### Crystals of space group C2/m: bulk modulus, minimum optical phonon frequency, mean nearest-neighbour distance and shear modulus

Using UPET with PET-OMat-S+D3(BJ), the bulk modulus, minimum optical phonon frequency, mean nearest-neighbour distance and shear modulus were calculated for 8 crystals of space group C2/m, and the results are collected in the table below.

```
crystal       bulk modulus (GPa)  min. optical phonon at Γ (cm⁻¹)  mean nearest-neighbour distance (Å)  shear modulus (GPa)
Sc4InN5                   198.69                            131.7                               2.2182               135.80
Y2ScAlN4                  183.92                            109.3                               2.2406               112.55
YAlInN3                   183.44                            108.0                               2.1997               107.91
Hf2Se3S                    38.64                             46.4                               2.6096                28.05
Ag2BiPS4                   73.48                           -260.1                               2.5990                22.48
Bi2Sb4Te7Se2               36.21                             38.4                               3.0013                16.40
InS                        37.25                             44.7                               2.5489                16.35
GaIn2Se3                   26.18                             32.5                               2.5894                15.38
```

The largest mean nearest-neighbour distance is found for Bi2Sb4Te7Se2 and the smallest for YAlInN3, with values of 3.0013 Å and 2.1997 Å. On the whole, the minimum optical phonon frequency tends to be lower where the mean nearest-neighbour distance is larger. Hf2Se3S and GaIn2Se3 go against this tendency. Hf2Se3S has the larger mean nearest-neighbour distance of the two (2.6096 Å against 2.5894 Å), but its minimum optical phonon frequency (46.4 cm⁻¹) is higher than that of GaIn2Se3 (32.5 cm⁻¹). With 2.6096 Å and 2.5990 Å, Hf2Se3S and Ag2BiPS4 are very close in mean nearest-neighbour distance. Their minimum optical phonon frequency, however, is 46.4 cm⁻¹ for Hf2Se3S and -260.1 cm⁻¹ for Ag2BiPS4.

The table uses negative numbers to mark imaginary phonon frequencies. When such a frequency appears, the structure cannot be stable in this form. The calculations describe the crystals as they would be, but they do not show whether all of them can be made. Some exist only on paper.